Band gaps of crystals that contain indium

Using FLEUR MaX-R8.1 with LDA, we computed the band gaps of 8 crystals that contain indium. The table gives the values. Structure relaxation had been done in advance, with HSE06. The mean atomic mass needed no calculation beyond the formula.

```
crystal     structure  mean atomic mass (u)  band gap (eV)
In2O3            R-3c                    56          1.107
InAgO2           R-3m                    64          0.246
InAsF6            R-3                    38          4.098
InCuTe2         I-42d                   108          0.000
GaInAg2O4        P2/m                    58          0.324
InAsO3            R3m                    48          2.473
InSbF6            R-3                    44          3.671
BaCaInRuO6      F-43m                    49          0.000
```

There was a general trend in the table for the band gap to be smaller when the mean atomic mass was higher. An exception to this was found in GaInAg2O4 compared with BaCaInRuO6: 58 u against 49 u for the mean atomic mass, which is higher for GaInAg2O4, but 0.324 eV against 0.000 eV for the band gap, which is larger for GaInAg2O4.